### Mean nearest-neighbour distance, maximum zone-centre phonon frequency without LO shift and minimum optical phonon frequency of crystals that contain magnesium

The table below lists the mean nearest-neighbour distance, maximum zone-centre phonon frequency without LO shift and minimum optical phonon frequency of 10 crystals that contain magnesium, as calculated with SCAN in VASP.

```
crystal                    mean nearest-neighbour distance (Å)  max. phonon at Γ, no LO shift (cm⁻¹)  min. optical phonon at Γ (cm⁻¹)
KMgF3 (cubic perovskite)                                 2.142                                 491.9                            169.8
MgO (wurtzite)                                           1.963                                 547.0                            199.5
MgO (P6_3/mmc)                                           2.003                                 557.4                            291.3
KMgH3 (cubic perovskite)                                 2.152                                1173.3                            184.0
Mg2Sn (antifluorite)                                     2.927                                 221.2                            190.3
KMgCl3 (cubic perovskite)                                2.674                                 284.7                             48.3
Mg2Pb (antifluorite)                                     2.967                                 207.6                            174.2
Mg2Si (antifluorite)                                     2.733                                 290.8                            267.9
Mg2Ge (antifluorite)                                     2.752                                 260.9                            218.9
MgBe2As2 (P-3m1)                                         2.383                                 478.1                            103.7
```

The largest mean nearest-neighbour distance in this set belongs to Mg2Pb (2.967 Å), and the smallest mean nearest-neighbour distance belongs to MgO (wurtzite) (1.963 Å). In general, a higher maximum zone-centre phonon frequency without LO shift goes along with a smaller mean nearest-neighbour distance in these crystals, with some exceptions. One exception is KMgH3 compared with MgO (wurtzite). Although the maximum zone-centre phonon frequency without LO shift of KMgH3 is higher, at 1173.3 cm⁻¹ against 547.0 cm⁻¹, its mean nearest-neighbour distance of 2.152 Å is larger than the 1.963 Å of MgO (wurtzite). The mean nearest-neighbour distance grows steadily through the series Mg2Si 2.733 Å, Mg2Ge 2.752 Å, Mg2Sn 2.927 Å, Mg2Pb 2.967 Å, where one element is replaced by the next one down its group.